Each row gives the calculated distance to the site's neighbours and change in volume per atom of one of 12 point defects in crystals that contain zinc (SevenNet-l3i5, SevenNet).

```
crystal,crystal structure,defect,mean distance to neighbours (Å),change in volume (%)
MgZn5Te2S4,P3m1,8.33% N,2.000,-2.22
MgZnO2,I-42d,"25% Li, +0.75% biaxial strain in the (001) plane",2.014,-0.96
Mg3Zn4O7,Cm,7.14% N,2.004,0.26
MgZn5O6,Cm,10% Fe,2.036,0.55
ZnIn4CdO8,F-43m,6.25% N,2.163,0.57
ZnCdAs4,F222,"Te-doped, cell of 24 atoms",2.811,1.18
ZnAl2O4,spinel,"Se-doped, cell of 56 atoms",2.129,1.90
MgZn4CdO6,P3m1,25% Mn,2.076,2.37
Zn,hcp,4.17% Cd,2.911,2.43
Zn2SiGeAs4,I-4,"Bi-doped, cell of 32 atoms",2.792,2.53
MgZn3S4,P3m1,25% As,2.449,3.48
Mg3ZnO4,Cmmm,"16.7% Sb, −1% biaxial strain in the (001) plane",2.353,10.51
```

The change in volume per atom mostly rises with the distance to the site's neighbours: a larger distance to the site's neighbours tends to come with a larger change in volume per atom. The trend fails for Te-doped ZnCdAs4 against Mg3ZnO4 with 16.7% Sb. With the larger distance to the site's neighbours (2.811 Å against 2.353 Å), Te-doped ZnCdAs4 has the smaller change in volume per atom (1.18 % against 10.51 %). Averaged over the 7 crystals that contain oxygen, the distance to the site's neighbours is 2.111 Å, against 2.593 Å for the remainder. The distance to the site's neighbours ranges from 2.000 Å for MgZn5Te2S4 with 8.33% N to 2.911 Å for Zn with 4.17% Cd.